**Electron affinity, ionisation energy and minimum direct gap across a set of films that contain gallium**

For 10 films that contain gallium, the electron affinity, ionisation energy and minimum direct gap were calculated with LDA using CP2K, and the results are collected in the following table. Before these calculations, the structures were relaxed with a different method, PBEsol.

| crystal | crystal structure | film | electron affinity (eV) | ionisation energy (eV) | minimum direct gap (eV) |
|---|---|---|---|---|---|
| Ga4InSb2As3(010) | Cm | 8.4 Å | 4.050 | 4.86 | 0.98 |
| GaInSb2(11-20) | P3m1 | 8.9 Å | 4.003 | 4.91 | 1.09 |
| Ga3In2As5(11-20) | R3m | 6.2 Å | 4.780 | 5.06 | 0.57 |
| AlGa3As3P(11-20) | R3m | 6.0 Å | 5.048 | 5.26 | 0.44 |
| Ga2In2BiP3(010) | Cm | 4.1 Å | 3.844 | 5.26 | 1.55 |
| AlGaAsN(11-20) | P3m1 | 3.5 Å | 3.301 | 5.43 | 2.13 |
| GaAl3N4(010) | Cm | 4.7 Å | 3.846 | 5.67 | 1.82 |
| GaAlN2(100) | Pmn2_1 | 6.3 Å | 3.844 | 6.16 | 2.32 |
| Al2Ga2SiO8(001) | C2/m | 7.4 Å | 5.452 | 7.01 | 1.57 |
| GaHO2(010) | Pnma | 4.5 Å | 6.105 | 8.75 | 2.69 |

Among all entries, the largest minimum direct gap is found for GaHO2(010) and the smallest minimum direct gap for AlGa3As3P(11-20), with values of 2.69 eV and 0.44 eV respectively. The minimum direct gap and the ionisation energy broadly rise together. Where the minimum direct gap is larger, the ionisation energy is usually higher too. The trend does not hold for every pair. For GaInSb2(11-20) the minimum direct gap is 1.09 eV, larger than the 0.44 eV of AlGa3As3P(11-20), but the ionisation energy of GaInSb2(11-20) is 4.91 eV, which is lower than the 5.26 eV found for AlGa3As3P(11-20). For Ga2In2BiP3(010) and Al2Ga2SiO8(001), the minimum direct gap takes almost the same value (1.55 eV and 1.57 eV), whereas the ionisation energy clearly does not (5.26 eV and 7.01 eV).